Listed: 7 films with (11-20) faces, with their minimum direct gap, electron affinity and ionisation energy from PBE+D3(BJ) calculations in CP2K. Structures: relaxed with PBEsol before these calculations.

```
crystal	crystal structure	film	minimum direct gap (eV)	electron affinity (eV)	ionisation energy (eV)
SiC(11-20)	wurtzite	9.2 Å, H-capped	2.91	2.18	5.089
NaSbTeSe(11-20)	R3m	4.2 Å	1.79	2.90	4.476
In2SbAs(11-20)	P3m1	4.4 Å	1.55	3.60	5.145
HgZnTe2(11-20)	R3m	8.9 Å	1.14	3.87	5.007
MgZn2O3(11-20)	P3m1	8.1 Å	1.75	3.97	5.682
GaCuO2(11-20)	P6_3/mmc	5.9 Å	0.68	4.11	4.789
GaIn2N3(11-20)	P3m1	5.1 Å	0.65	4.49	5.087
```

The minimum direct gap tends to be smaller where the electron affinity is larger. This does not hold for MgZn2O3(11-20) and In2SbAs(11-20). The electron affinity of MgZn2O3(11-20), 3.97 eV, exceeds the 3.60 eV of In2SbAs(11-20), but the minimum direct gap of MgZn2O3(11-20) is larger: 1.75 eV against 1.55 eV. Minimum direct gap: maximum 2.91 eV (SiC(11-20)), minimum 0.65 eV (GaIn2N3(11-20)).